Table of ionisation energy and band gap for films with (100) faces

The table below holds ionisation energy and band gap for 12 films with (100) faces. All values were calculated with LDA using VASP. Structures relaxed beforehand with HSE06.

```
crystal            crystal structure    film  ionisation energy (eV)  band gap (eV)
TeO2(100)                   P4_12_12   7.3 Å                    6.07            3.0
HfO2(100)                     P2_1/c  10.0 Å                    7.59            3.6
Cu2SiS3(100)                  Cmc2_1  16.2 Å                    5.36            1.6
Sr2ZnCu2S2O2(100)             I4/mmm   6.0 Å                    4.13            0.2
Zn3Hg2Se5(100)                  Imm2   6.2 Å                    5.76            1.2
Ag3AsS4(100)                  Pmn2_1   7.7 Å                    6.05            1.4
Zn2GaNO2(100)                 Cmc2_1  14.4 Å                    5.92            1.3
Al2AsP(100)                   Pmn2_1   9.8 Å                    5.77            1.7
SrAlGaSe4(100)                P4/nbm   3.8 Å                    5.93            2.3
K2S3(100)                     Cmc2_1  14.3 Å                    4.81            1.3
AlCu2BS4(100)                    I-4   7.6 Å                    5.68            1.2
Ag2SiSe3(100)                 Cmc2_1  18.0 Å                    5.54            0.8
```

In most rows a higher ionisation energy goes with a larger band gap. Counterexample: ionisation energy of Zn3Hg2Se5(100) is higher than that of Cu2SiS3(100) (5.76 eV, 5.36 eV), yet the band gap of Zn3Hg2Se5(100) is smaller (1.2 eV, 1.6 eV). Another exception: the ionisation energy of Ag3AsS4(100) is higher than that of Al2AsP(100) (6.05 eV vs. 5.77 eV), yet the band gap of Ag3AsS4(100) is smaller (1.4 eV vs. 1.7 eV). Ionisation energy is almost the same for TeO2(100) and Ag3AsS4(100), 6.07 eV and 6.05 eV. Band gap differs clearly: 3.0 eV and 1.4 eV. Mean band gap: 0.9 eV for the 3 crystals that contain zinc, 1.9 eV for the others.